For 10 lead-doped crystals, the maximum gap near the Fermi level, change in volume per atom, distance to the site's neighbours and substitution energy given below were calculated with PBEsol using VASP 6.6.1.

| crystal | crystal structure | defect | max. gap near the Fermi level (eV) | change in volume (%) | mean distance to neighbours (Å) | substitution energy (eV) |
|---|---|---|---|---|---|---|
| Ba2ZrTiO6 | Fm-3m | Pb-doped, cell of 40 atoms | 2.389 | -0.40 | 2.87 | 4.380 |
| K3BiO3 | P2_13 | Pb-doped, cell of 28 atoms | 2.539 | 0.05 | 2.11 | 1.522 |
| Li3SbS3 | R-3 | Pb-doped, cell of 28 atoms | 1.898 | 0.32 | 2.82 | 0.319 |
| AlInCdO4 | R3m | Pb-doped, +1.5% biaxial strain in the (0001) plane, cell of 28 atoms | 0.556 | 1.17 | 2.30 | 2.125 |
| ScInN2 | R-3m | Pb-doped, −2% biaxial strain in the (0001) plane, cell of 28 atoms | 0.773 | 1.41 | 2.38 | 2.719 |
| Sc5GaN6 | C2/m | Pb-doped, cell of 36 atoms | 0.634 | 1.41 | 2.31 | 7.193 |
| AlInAs2 | P-4m2 | Pb-doped, cell of 32 atoms | 0.289 | 1.43 | 2.76 | 1.348 |
| Ga2In3N5 | Cm | Pb-doped, cell of 30 atoms | 0.373 | 1.51 | 2.23 | 1.945 |
| Sc2AlN3 | Immm | Pb-doped, cell of 30 atoms | 0.832 | 1.70 | 2.27 | 7.636 |
| AlP | zinc blende | Pb-doped, cell of 32 atoms | 1.094 | 2.27 | 2.65 | 2.538 |

The change in volume per atom of these crystals shows no clear dependence on their distance to the site's neighbours. The largest distance to the site's neighbours, 2.87 Å, belongs to Pb-doped Ba2ZrTiO6, the smallest, 2.11 Å, to Pb-doped K3BiO3. The defects are neutral, and their energies refer to atoms exchanged with the pure elements.